# Computed density and volume per atom of crystals of space group P4_2/mnm

The density and volume per atom given here for 8 crystals of space group P4_2/mnm were obtained by calculation, using PBE as implemented in VASP 6.6.1. The mean atomic mass depends only on the formula and is listed for reference, not as a calculated result.

```
crystal	density (g/cm³)	volume per atom (Å³)	mean atomic mass (u)
HfO2	9.2	12.7	70
Si2Ge	3.3	21.5	43
MgS	1.9	24.1	28
AlP	2.2	21.9	29
Ho2O	9.8	19.5	115
ZnS	3.8	21.3	49
MnF2	3.8	13.6	31
SnO2	6.6	12.6	50
```

The largest volume per atom in the table belongs to MgS, at 24.1 Å³. The smallest belongs to SnO2, at 12.6 Å³. In most cases, a crystal whose density is higher has a volume per atom that is smaller, although there are exceptions. Ho2O and SnO2 go against this tendency. The density of Ho2O (9.8 g/cm³) is higher than that of SnO2 (6.6 g/cm³), yet its volume per atom (19.5 Å³) is larger than the volume per atom of SnO2 (12.6 Å³). In Ho2O the atoms average 115 u, while in SnO2 they average 50 u. This difference in mass is why Ho2O is the denser of the two, despite its larger volume per atom. Among the crystals, 3 contain oxygen. Their mean volume per atom is 14.9 Å³, compared with 20.5 Å³ for the others.